Overview of minimum direct gaps in crystals that contain selenium

This table collects 16 crystals that contain selenium. Their minimum direct gaps were calculated with Quantum ESPRESSO 7.5 at the rev-vdW-DF2 level. The structures used here were relaxed beforehand with PBE+D3(BJ). Keep in mind that the mean atomic mass comes from the chemical formula, not from the calculations.

| crystal | minimum direct gap (eV) | mean atomic mass (u) |
|---|---|---|
| WTeSe (P6_3mc) | 1.38 | 130.1 |
| W3MoTe2Se6 (Pmm2) | 0.82 | 114.7 |
| W3MoSe8 (Pmm2) | 1.06 | 106.6 |
| ScBi2SbSe6 (R3m) | 0.41 | 105.9 |
| HfSnSe4 (P-3m1) | 0.90 | 102.2 |
| WMoSe4 (P-6m2) | 1.34 | 99.3 |
| ScSb3Te2Se4 (R3m) | 0.47 | 98.1 |
| InSe (P6_3/mmc) | 0.27 | 96.9 |
| W2Mo2Se7S (P3m1) | 0.88 | 95.4 |
| SnSe2 (CdI2 type) | 0.70 | 92.2 |
| W2SeS3 (Pm) | 1.29 | 90.5 |
| ZrSnSe4 (P-3m1) | 0.74 | 87.6 |
| W2Mo2SeS7 (Cm) | 1.29 | 71.9 |
| MoSeS (R3m) | 1.67 | 69.0 |
| Ga7InSe4S4 (Cm) | 0.92 | 65.4 |
| ZrSn4Se2S8 (P3m1) | 0.97 | 65.4 |

In this table, minimum direct gap and mean atomic mass do not appear to be related in any clear way. Of all entries, InSe has the smallest minimum direct gap and MoSeS the largest, at 0.27 eV and 1.67 eV respectively. Grouping the rows helps here: the crystals that contain molybdenum, 6 in all, have a mean minimum direct gap of 1.18 eV, and the others have a mean of 0.80 eV.